For 7 crystals of space group R-3m that contain platinum, the c-axis phonon-limited resistivity at 300 K and lattice parameter c were computed with r2SCAN in the unnamed plane-wave code. The table shows them.

\begin{tabular}{lrr}
\hline
crystal & c-axis phonon-limited resistivity at 300 K (μΩ cm) & c (Å) \\
\hline
Pd5Pt3 & 12 & 13.6026 \\
CuPt & 5 & 12.7856 \\
Ag5Pt3 & 5 & 14.1722 \\
CoPtO2 & 5067 & 17.8007 \\
PtIr & 8 & 13.3727 \\
Ta2Al3Pt & 16 & 12.1087 \\
Cu5Pt3 & 8 & 12.6948 \\
\hline
\end{tabular}

I see no clear link between the lattice parameter c and the c-axis phonon-limited resistivity at 300 K here.